The table below lists the distance to the site's neighbours, gap between filled and empty levels and change in volume per atom of 10 selenium-doped crystals, as they were calculated with HSE06 in the unnamed code.

| crystal | crystal structure | defect | mean distance to neighbours (Å) | gap between filled and empty levels (eV) | change in volume (%) |
|---|---|---|---|---|---|
| GaAgO2 | Pna2_1 | Se-doped, cell of 32 atoms | 2.375 | 1.17 | 3.87 |
| Sr2Hf3O8 | C2/m | Se-doped, cell of 26 atoms | 2.634 | 4.77 | 3.83 |
| YVO4 | I4_1/a | Se-doped, cell of 24 atoms | 2.278 | 2.46 | 6.72 |
| SrAl4O7 | C2/c | Se-doped, cell of 24 atoms | 2.370 | 4.63 | 5.12 |
| SnS | Pnma | Se-doped, cell of 32 atoms | 2.473 | 1.45 | 3.36 |
| BaLa2PdO5 | P4/mbm | Se-doped, cell of 36 atoms | 2.303 | 3.65 | 4.13 |
| NbGaO4 | C2/m | Se-doped, cell of 36 atoms | 2.363 | 3.16 | 4.01 |
| Ba2In2O5 | Ima2 | Se-doped, cell of 36 atoms | 2.518 | 1.98 | 4.59 |
| ZrSiO4 | I4_1/amd | Se-doped, cell of 48 atoms | 2.098 | 4.47 | 3.32 |
| Ga4GeO8 | C2/m | Se-doped, cell of 39 atoms | 2.388 | 3.40 | 2.08 |

The values of the change in volume per atom spanned the range between Se-doped Ga4GeO8, with 2.08 %, and Se-doped YVO4, with 6.72 %. The values of the distance to the site's neighbours were scattered without a clear pattern when set against the change in volume per atom. Averaged over the 3 crystals that contain gallium, the change in volume per atom came to 3.32 %, against 4.44 % for the remaining crystals.